The table below lists formation energy, mean nearest-neighbour distance and density for 7 crystals that contain tantalum. All values are calculated, using r2SCAN in the unnamed plane-wave code.

\begin{tabular}{lrrrr}
\hline
crystal & structure & formation energy (eV/atom) & mean nearest-neighbour distance (Å) & density (g/cm³) \\
\hline
TaMnZn & Ama2 & 0.08 & 2.41 & 12.12 \\
Ta8Au & I4/mmm & -0.06 & 2.84 & 16.96 \\
TaVB4 & Pmma & -0.70 & 1.94 & 8.95 \\
Hf2TaN & Cmmm & -0.85 & 2.20 & 14.16 \\
ZrTaNbN3 & P3m1 & -1.36 & 2.21 & 10.15 \\
K2TaNbO6 & P4mm & -2.85 & 2.11 & 5.80 \\
Ta3VO10 & P1 & -2.91 & 1.83 & 7.75 \\
\hline
\end{tabular}

K2TaNbO6 has the lowest density here, 5.80 g/cm³. At the other end is Ta8Au, with 16.96 g/cm³. Crystals with a larger mean nearest-neighbour distance mostly have a higher density as well. It's a tendency, not a rule. It doesn't hold for every pair. TaMnZn has a mean nearest-neighbour distance of 2.41 Å and Hf2TaN one of 2.20 Å. Still, the density of TaMnZn (12.12 g/cm³) is lower than that of Hf2TaN (14.16 g/cm³).